Listed are 7 oxygen-doped crystals that contain nitrogen with their change in volume per atom and substitution energy, as calculated with r2SCAN+D3(BJ)-ATM in the unnamed code.

<table>
<tr><th>crystal</th><th>crystal structure</th><th>defect</th><th>change in volume (%)</th><th>substitution energy (eV)</th></tr>
<tr><td>Hf4InN3</td><td>P6_3/mmc</td><td>O-doped, cell of 48 atoms</td><td>0.083</td><td>-0.547</td></tr>
<tr><td>YAl3In2N6</td><td>P3m1</td><td>O-doped, cell of 48 atoms</td><td>-0.382</td><td>-2.440</td></tr>
<tr><td>Ti5C2N3</td><td>C2/m</td><td>O-doped, cell of 30 atoms</td><td>-0.210</td><td>-3.624</td></tr>
<tr><td>ZrN</td><td>rock salt</td><td>O-doped, cell of 54 atoms</td><td>0.068</td><td>-1.423</td></tr>
<tr><td>TaW2Mo2N5</td><td>P3m1</td><td>O-doped, cell of 40 atoms</td><td>0.928</td><td>-0.520</td></tr>
<tr><td>AlN</td><td>wurtzite</td><td>O-doped, +2.4% biaxial strain in the (0001) plane, cell of 48 atoms</td><td>0.522</td><td>0.554</td></tr>
<tr><td>Zr3CN</td><td>R3c</td><td>O-doped, cell of 30 atoms</td><td>-0.643</td><td>-4.201</td></tr>
</table>

The change in volume per atom ranges from -0.643 % for O-doped Zr3CN to 0.928 % for O-doped TaW2Mo2N5. Crystals with a higher substitution energy generally have a larger change in volume per atom. The tendency does not hold for O-doped YAl3In2N6 and O-doped Ti5C2N3: the substitution energy of O-doped YAl3In2N6 is higher (-2.440 eV against -3.624 eV), while its change in volume per atom is smaller (-0.382 % against -0.210 %). The defects are neutral, and their energies refer to atoms exchanged with the pure elements.